**Crystals that contain tantalum compared by density and effective electron mass**

The table lists the density and effective electron mass of 13 crystals that contain tantalum, calculated with WC in SIESTA 5.4.2.

```
crystal           density (g/cm³)  electron mass (mₑ)
Ta2NbVO10 (Amm2)              4.9               1.130
TaNbAl2O8 (Cm)                5.3               1.429
Li2TaNbO6 (C2)                5.3               1.681
Sr2LaTaO6 (Pmm2)              5.8               0.497
TaPO5 (P4/nmm)                5.9               0.861
Li2TaNbO6 (R-3)               6.0               0.590
NaLiTa2O6 (R3)                6.8               2.362
TaNbH2O6 (R-3)                6.9               0.528
LiTaNbAgO6 (R3)               7.0               1.329
LaTaO4 (P2/c)                 7.8               1.557
TaNbAg2O6 (R-3)               8.1               0.433
TaNbAg2O6 (R3)                8.1               0.549
Ta2O5 (Cm)                    8.3               2.505
```

Ta2O5 has the largest effective electron mass (2.505 mₑ) and TaNbAg2O6 (R-3) the smallest (0.433 mₑ). The values show no clear connection between effective electron mass and density.